# Calculated formation energy, Young's modulus and lattice parameter a for crystals of space group I-42m

This table covers 10 crystals of space group I-42m. It shows formation energy, Young's modulus and lattice parameter a. These were computed with HSE06, using VASP 6.6.1.

```
crystal	formation energy (eV/atom)	Young's modulus (GPa)	a (Å)
AlCd2AgTe4	-0.543	43	6.4757
AlAgHg2Te4	-0.389	44	6.4721
Ca2InAgSe4	-1.228	20	6.4237
AlCd2AgSe4	-0.768	48	6.0818
Mg2InAgSe4	-0.986	44	6.0736
In2CdSiAs4	-0.287	83	6.0074
AlCd2AgS4	-0.822	55	5.8251
Ga2CdSiAs4	-0.330	105	5.7871
Al4CSN2	-0.966	245	4.6810
Al4CN2O	-1.433	275	4.3843
```

Crystals with a larger lattice parameter a mostly have a lower Young's modulus. Compare AlCd2AgTe4 with Ca2InAgSe4. AlCd2AgTe4 has the larger lattice parameter a: 6.4757 Å against 6.4237 Å. Its Young's modulus is higher, though: 43 GPa against 20 GPa. The highest Young's modulus in the table belongs to Al4CN2O. The lowest belongs to Ca2InAgSe4. These calculations do not show whether all of these crystals can be made. Some exist only on paper.